**Films with (11-20) faces that contain oxygen compared by minimum direct gap, electron affinity and ionisation energy**

Below are 9 films with (11-20) faces that contain oxygen with their minimum direct gap, electron affinity and ionisation energy, as calculated using GPAW with HSE06@PBE. Structures used here had been relaxed beforehand with r2SCAN.

```
crystal           crystal structure    film  minimum direct gap (eV)  electron affinity (eV)  ionisation energy (eV)
Li2TaNbO6(11-20)                R-3   5.2 Å                    5.387                   2.695                   8.083
Al2O3(11-20)                    R3m   7.5 Å                    5.161                   2.955                   7.992
AlInO3(11-20)                   R3m   8.1 Å                    3.150                   4.552                   7.702
KBrO3(11-20)                    R3m  11.9 Å                    5.478                   2.040                   7.518
CsClO3(11-20)                   R3m  12.7 Å                    6.892                   0.762                   7.377
NaCNO(11-20)                    R3m   6.9 Å                    5.978                   1.342                   7.253
KIO3(11-20)                     R3m   6.2 Å                    4.776                   2.357                   7.133
Al2CO(11-20)                  P-6m2   3.5 Å                    3.561                   2.991                   6.135
LuYO3(11-20)                   P3m1   7.3 Å                    4.405                   1.514                   5.790
```

At the top of the electron affinity range sits AlInO3(11-20) with 4.552 eV. At the bottom is CsClO3(11-20) with 0.762 eV. As a general tendency, a larger electron affinity goes with a smaller minimum direct gap in this table.

One exception: Li2TaNbO6(11-20) has the larger electron affinity (2.695 eV against 1.514 eV for LuYO3(11-20)), yet its minimum direct gap (5.387 eV) is larger than that of LuYO3(11-20) (4.405 eV). With an electron affinity of 2.955 eV for Al2O3(11-20) and 2.991 eV for Al2CO(11-20), the two are close in electron affinity. Their minimum direct gaps, 5.161 eV and 3.561 eV, are not. The 3 crystals that contain aluminium have a mean electron affinity of 3.499 eV. The others average 1.785 eV.